The table lists surface energy and mean nearest-neighbour distance for 11 films that contain nickel, calculated with MACE-MPA-0 in MACE.

| crystal | crystal structure | film | surface energy (J/m²) | mean nearest-neighbour distance (Å) |
|---|---|---|---|---|
| MnFeNiPt(110) | P4mm | 5.7 Å | 1.90 | 2.53 |
| NiPb3P4(100) | I-42m | 5.9 Å | 0.07 | 2.39 |
| Ni4Pd(10-11) | R-3m | 4.4 Å | 1.98 | 2.40 |
| NiSbS(001) | P2_13 | 5.9 Å | 0.49 | 2.37 |
| Ni2Pd3PtSi3(010) | Amm2 | 10.6 Å | 1.70 | 2.35 |
| CoNiRu(11-20) | P3m1 | 5.2 Å | 2.38 | 2.42 |
| Al3Ni2Cu2(001) | C2/m | 11.7 Å | 1.76 | 2.43 |
| NiPdSi2(010) | P2_1/m | 10.1 Å | 1.57 | 2.32 |
| Ni3Sn(100) | Pmmn | 4.3 Å | 1.26 | 2.53 |
| NiIrSn4(101) | P4/mmm | 7.2 Å | 0.64 | 2.71 |
| FeNi(101) | P4/mmm | 8.2 Å | 2.26 | 2.48 |

The highest surface energy in the table belongs to CoNiRu(11-20) (2.38 J/m²), the lowest to NiPb3P4(100) (0.07 J/m²). No clear connection between surface energy and mean nearest-neighbour distance can be seen among these crystals.